### Computed values for crystals that contain ruthenium: density of states near the Fermi level, Fermi velocity, mean nearest-neighbour distance and density

The table below covers 11 crystals that contain ruthenium. For each one it gives the density of states near the Fermi level, Fermi velocity, mean nearest-neighbour distance and density as I computed them with vdW-DF-cx in SIESTA.

\begin{tabular}{lrrrrr}
\hline
crystal & structure & DOS within 0.2 eV of the Fermi level (states/eV per atom) & mean Fermi velocity (×10⁵ m/s) & mean nearest-neighbour distance (Å) & density (g/cm³) \\
\hline
Al2NiRu & P4/mmm & 0.249 & 5.93 & 2.55 & 7.0 \\
Al2CoRu & P4/mmm & 0.600 & 4.03 & 2.54 & 7.1 \\
TiRu & CsCl type & 0.262 & 6.82 & 2.65 & 8.7 \\
NiRu3 & Immm & 1.151 & 3.39 & 2.45 & 11.6 \\
TaRuWMo & F-43m & 0.777 & 3.96 & 2.73 & 14.9 \\
GaRu & CsCl type & 0.932 & 4.66 & 2.61 & 10.4 \\
RuMo & P-3m1 & 0.914 & 4.43 & 2.67 & 11.2 \\
PtRu & P4/mmm & 1.373 & 4.74 & 2.71 & 17.2 \\
HfRu & CsCl type & 0.233 & 7.15 & 2.79 & 13.9 \\
RuMo2 & I4/mmm & 0.776 & 6.10 & 2.71 & 10.9 \\
CoRuSi & half-Heusler & 0.978 & 2.26 & 2.37 & 7.6 \\
\hline
\end{tabular}

The mean nearest-neighbour distance and the density follow each other fairly well: a larger mean nearest-neighbour distance mostly means a higher density, with some exceptions. It doesn't hold for every pair. For TiRu I get a mean nearest-neighbour distance of 2.65 Å and a density of 8.7 g/cm³, for NiRu3 a mean nearest-neighbour distance of 2.45 Å and a density of 11.6 g/cm³, so TiRu has the larger mean nearest-neighbour distance but its density is lower.

A further case is Al2NiRu against CoRuSi. Although Al2NiRu has the larger mean nearest-neighbour distance (2.55 Å vs. 2.37 Å), the density of Al2NiRu is lower than that of CoRuSi, 7.0 g/cm³ vs. 7.6 g/cm³. The density ranges from 7.0 g/cm³ for Al2NiRu up to 17.2 g/cm³ for PtRu.